We calculate the change in volume per atom and distance to the site's neighbours of 9 point defects in crystals that contain oxygen with PBE, using VASP, and collect the results below.

<table>
<tr><th>crystal</th><th>crystal structure</th><th>defect</th><th>change in volume (%)</th><th>mean distance to neighbours (Å)</th></tr>
<tr><td>LaAgO2</td><td>R-3m</td><td>Hf-doped, cell of 28 atoms</td><td>-3.3</td><td>2.127</td></tr>
<tr><td>MnHgO3</td><td>cubic perovskite</td><td>25% Ag</td><td>-1.0</td><td>2.714</td></tr>
<tr><td>LiTaO3</td><td>R-3</td><td>25% W</td><td>-0.8</td><td>2.002</td></tr>
<tr><td>Hf2TiVO8</td><td>Pm</td><td>Ta-doped, cell of 24 atoms</td><td>0.2</td><td>1.954</td></tr>
<tr><td>MgZn2O3</td><td>P6_3mc</td><td>Mn-doped, cell of 36 atoms</td><td>0.5</td><td>2.054</td></tr>
<tr><td>Cu2PbO2</td><td>C2/c</td><td>12.5% Zn</td><td>0.8</td><td>1.934</td></tr>
<tr><td>Li2CuO2</td><td>Immm</td><td>10% F</td><td>1.7</td><td>2.060</td></tr>
<tr><td>LiOsO3</td><td>R-3c</td><td>Bi-doped, cell of 40 atoms</td><td>3.1</td><td>2.227</td></tr>
<tr><td>La2O3</td><td>P-3m1</td><td>16.7% P</td><td>17.0</td><td>3.009</td></tr>
</table>

The distance to the site's neighbours ranges from 1.934 Å for Cu2PbO2 with 12.5% Zn up to 3.009 Å for La2O3 with 16.7% P. These results do not tie the change in volume per atom to the distance to the site's neighbours in any consistent way.